## Calculated density, minimum optical phonon frequency, maximum zone-centre phonon frequency without LO shift and Fermi velocity for crystals of space group I4/mmm

The table below lists the density, minimum optical phonon frequency, maximum zone-centre phonon frequency without LO shift and Fermi velocity of 9 crystals of space group I4/mmm. All values were calculated with PBEsol in GPAW.

| crystal | density (g/cm³) | min. optical phonon at Γ (cm⁻¹) | max. phonon at Γ, no LO shift (cm⁻¹) | mean Fermi velocity (×10⁵ m/s) |
|---|---|---|---|---|
| LaC2 | 5.5 | 291 | 1657.20 | 7.46 |
| AlCd2 | 6.9 | 90 | 272.22 | 12.27 |
| V2Ga | 7.0 | 214 | 267.75 | 2.66 |
| NbMo2 | 9.9 | 195 | 261.63 | 7.58 |
| Cr2Tl | 11.7 | 129 | 335.03 | 2.93 |
| TaMo2 | 12.9 | 169 | 275.61 | 7.88 |
| Hf2Au | 15.4 | 87 | 167.74 | 4.93 |
| Au3Sn | 15.8 | 64 | 127.91 | 8.97 |
| Re2Pb | 17.9 | 28 | 196.52 | 4.51 |

Among these crystals the density is highest for Re2Pb and lowest for LaC2, with values of 17.9 g/cm³ and 5.5 g/cm³. As a rule, crystals with a higher density have a lower minimum optical phonon frequency, though the tendency is not strict. NbMo2 and AlCd2 show an exception. The density is higher for NbMo2 (9.9 g/cm³, against 6.9 g/cm³ for AlCd2), yet the minimum optical phonon frequency of NbMo2 is higher: 195 cm⁻¹ against 90 cm⁻¹. AlCd2 and V2Ga have nearly the same density (6.9 g/cm³ and 7.0 g/cm³), but clearly different minimum optical phonon frequencies: 90 cm⁻¹ and 214 cm⁻¹.